Table of substitution energy, gap between filled and empty levels and distance to the site's neighbours for barium-doped crystals

Calculations with PBEsol in the unnamed plane-wave code give the substitution energy, gap between filled and empty levels and distance to the site's neighbours of the 6 barium-doped crystals shown in the table.

| crystal | crystal structure | defect | substitution energy (eV) | gap between filled and empty levels (eV) | mean distance to neighbours (Å) |
|---|---|---|---|---|---|
| SrTe | rock salt | Ba-doped, cell of 32 atoms | -0.011 | 1.56 | 3.3781 |
| K2NbSbO6 | Pmm2 | Ba-doped, cell of 40 atoms | -2.916 | 0.00 | 2.8132 |
| KNbO3 | Amm2 | Ba-doped, cell of 30 atoms | -2.382 | 0.00 | 2.8080 |
| La2O3 | Ia-3 | Ba-doped, cell of 40 atoms | 4.155 | 0.00 | 2.6332 |
| Hf3N4 | I-43d | Ba-doped, cell of 28 atoms | 6.282 | 0.96 | 2.6026 |
| ZrO2 | P4_2/nmc | Ba-doped, cell of 48 atoms | 6.295 | 3.73 | 2.5550 |

Although the substitution energy of Ba-doped Hf3N4 (6.282 eV) nearly equals that of Ba-doped ZrO2 (6.295 eV), the gap between filled and empty levels differs clearly, 0.96 eV for Ba-doped Hf3N4 and 3.73 eV for Ba-doped ZrO2. A higher substitution energy mostly goes with a larger gap between filled and empty levels in this table. Compare Ba-doped La2O3 and Ba-doped SrTe: the substitution energy is 4.155 eV for Ba-doped La2O3 and -0.011 eV for Ba-doped SrTe, so Ba-doped La2O3 has the higher substitution energy. Its gap between filled and empty levels, however, is smaller: 0.00 eV against 1.56 eV. The defects are neutral, and their energies refer to atoms exchanged with the pure elements.